**Minimum optical phonon frequency and volume per atom of crystals of four elements**

The table lists the minimum optical phonon frequency and volume per atom of 11 crystals of four elements. All values were calculated with PBE in VASP 6.6.1.

```
crystal,structure,min. optical phonon at Γ (cm⁻¹),volume per atom (Å³)
Al2GaInN4,P3m1,83.20,12.204
NaLaZr2O6,I-42m,-125.93,13.794
Sc2GeSnO7,Cm,29.59,13.802
Ca2ZrSnO6,P4/mmm,-149.85,13.818
BaSn2PbO6,P4/mmm,-81.40,14.372
LiNbSO,Pmm2,150.28,15.386
KNi2PBr,I4mm,-36.07,20.476
BaSrMg4As4,P-3m1,56.46,26.489
Mg2Zn2TeSe3,Cm,47.92,26.799
BaCa2PbO,P4/mmm,42.85,27.329
Cs6IBrO2,P4/mmm,-62.70,41.705
```

In this table, knowing the minimum optical phonon frequency does not tell us much about the volume per atom. The volume per atom ranges from 12.204 Å³ for Al2GaInN4 to 41.705 Å³ for Cs6IBrO2. Split the table in two. The 3 crystals that contain tin have a mean volume per atom of 13.997 Å³. The rest have 23.023 Å³. Some entries in the table carry a minus sign. These are imaginary frequencies, written as negative numbers. We conclude that the structure is not stable in this form.